## Data brief on manganese-doped crystals: distance to the site's neighbours and change in volume per atom

The table holds calculated distance to the site's neighbours and change in volume per atom for 15 manganese-doped crystals. All runs used PBEsol in the unnamed plane-wave code.

| crystal | crystal structure | defect | mean distance to neighbours (Å) | change in volume (%) |
|---|---|---|---|---|
| NbC | rock salt | Mn-doped, cell of 32 atoms | 2.16 | −1.117 |
| NbW2Mo2C5 | P3m1 | Mn-doped, cell of 40 atoms | 2.13 | −1.061 |
| Ti2NbSi2 | P4/mbm | Mn-doped, cell of 30 atoms | 2.52 | −1.038 |
| Mo2C | P-31m | Mn-doped, cell of 27 atoms | 2.00 | −0.990 |
| Ru | hcp | Mn-doped, cell of 36 atoms | 2.63 | −0.546 |
| GaFe3 | P6_3/mmc | Mn-doped, cell of 24 atoms | 2.53 | −0.520 |
| Hf3N4 | I-43d | Mn-doped, cell of 28 atoms | 2.29 | −0.519 |
| FeSi | CsCl type | Mn-doped, cell of 32 atoms | 2.35 | −0.006 |
| Ge3N4 | P6_3/m | Mn-doped, cell of 42 atoms | 1.83 | 0.077 |
| FePt3 | P4/mmm | Mn-doped, cell of 32 atoms | 2.74 | 0.186 |
| FeGe2 | I4/mcm | Mn-doped, cell of 24 atoms | 2.49 | 0.359 |
| FeNi3 | Cu3Au type | Mn-doped, cell of 32 atoms | 2.49 | 0.552 |
| FeAs2 | Pnnm | Mn-doped, cell of 24 atoms | 2.37 | 0.587 |
| MgZn4CdO6 | Cm | Mn-doped, cell of 24 atoms | 2.03 | 0.717 |
| Cu2ZnSnSe4 | I-42m | Mn-doped, cell of 32 atoms | 2.47 | 1.581 |

Sorting by change in volume per atom does not bring the distance to the site's neighbours into any recognisable order. The distance to the site's neighbours is largest for Mn-doped FePt3 and smallest for Mn-doped Ge3N4, at 2.74 Å and 1.83 Å respectively. The 3 crystals that contain carbon have a mean distance to the site's neighbours of 2.10 Å. The others average 2.40 Å.